Computed volume per atom and density for crystals with the hcp structure

For 9 crystals with the hcp structure, the volume per atom and density were obtained from PBEsol+D3 calculations in GPAW and are collected in the following table.

```
crystal  volume per atom (Å³)  density (g/cm³)
Ir                      13.81               23
Au                      16.81               19
Pb                      28.83               12
Ag                      16.14               11
Co                      10.14               10
Cu                      11.00               10
Zn                      13.57                8
In                      25.10                8
Al                      16.01                3
```

When the volume per atom is compared with the density, no clear pattern emerges. Here the density is calculated by dividing the mean atomic mass in u by the volume per atom in Å³ and multiplying the result by 1.6605, which gives the value in g/cm³. The smallest volume per atom is obtained for Co, with 10.14 Å³, and the largest for Pb, with 28.83 Å³.